## The ionisation energy, minimum direct gap and electron affinity of single layers that contain sulfur

Listed below are 11 single layers that contain sulfur together with their ionisation energy, minimum direct gap and electron affinity, as calculated with HSE06 using VASP. All calculations start from structures relaxed beforehand with LDA.

| crystal | ionisation energy (eV) | minimum direct gap (eV) | electron affinity (eV) |
|---|---|---|---|
| MoSeS | 5.963 | 2.3 | 3.65 |
| TaVGeS6 | 5.752 | 0.6 | 5.33 |
| Hf2Se3S | 6.065 | 1.2 | 4.86 |
| GaSBr | 6.848 | 2.5 | 4.43 |
| Hf3Se5S | 5.976 | 1.4 | 4.80 |
| TiS2 | 5.907 | 1.0 | 5.44 |
| HfS2 | 6.857 | 3.0 | 4.88 |
| ZrSnS4 | 7.133 | 1.9 | 5.97 |
| MoS2 | 6.324 | 2.4 | 3.89 |
| ZrHfSeS3 | 6.434 | 1.5 | 5.04 |
| ZrS2 | 6.889 | 2.6 | 5.00 |

- The minimum direct gap and the ionisation energy tend to rise together: where the minimum direct gap is larger, the ionisation energy is mostly higher too.
- GaSBr and ZrSnS4 run against this tendency. GaSBr has the larger minimum direct gap of the two (2.5 eV and 1.9 eV), while its ionisation energy is lower (6.848 eV and 7.133 eV).
- Likewise, MoSeS has a larger minimum direct gap than Hf2Se3S (2.3 eV versus 1.2 eV), while its ionisation energy is lower, at 5.963 eV against 6.065 eV.
- With 3.0 eV, the minimum direct gap of HfS2 is the largest in the table. That of TaVGeS6, 0.6 eV, is the smallest.